# Mean nearest-neighbour distance, formation energy and density in a set of crystals that contain rhodium

All of the numbers in the following table come from calculations with SCAN+rVV10, run in VASP. They give the mean nearest-neighbour distance, formation energy and density of 9 crystals that contain rhodium.

```
crystal         structure  mean nearest-neighbour distance (Å)  formation energy (eV/atom)  density (g/cm³)
ScRhTe       half-Heusler                                 2.70                       −1.25             7.58
ScRhS        half-Heusler                                 2.54                       −1.17             5.89
ScRhSe       half-Heusler                                 2.61                       −1.16             6.87
Li8Al3GaRh4         P-43m                                 2.53                       −0.56             4.98
Rh2Ir                Immm                                 2.64                       −0.04            16.36
Rh2Ru                Immm                                 2.64                        0.01            12.67
NiRh2                Immm                                 2.56                        0.05            11.73
PdRh2                Immm                                 2.67                        0.09            12.48
Au3Rh          Cu3Au type                                 2.83                        0.14            17.99
```

The density and the mean nearest-neighbour distance generally go up together here: where the density is higher, the mean nearest-neighbour distance is usually larger too. The comparison of Rh2Ir with ScRhTe goes against the trend. Although Rh2Ir has the higher density of the two, 16.36 g/cm³ rather than 7.58 g/cm³, its mean nearest-neighbour distance is smaller: 2.64 Å against 2.70 Å.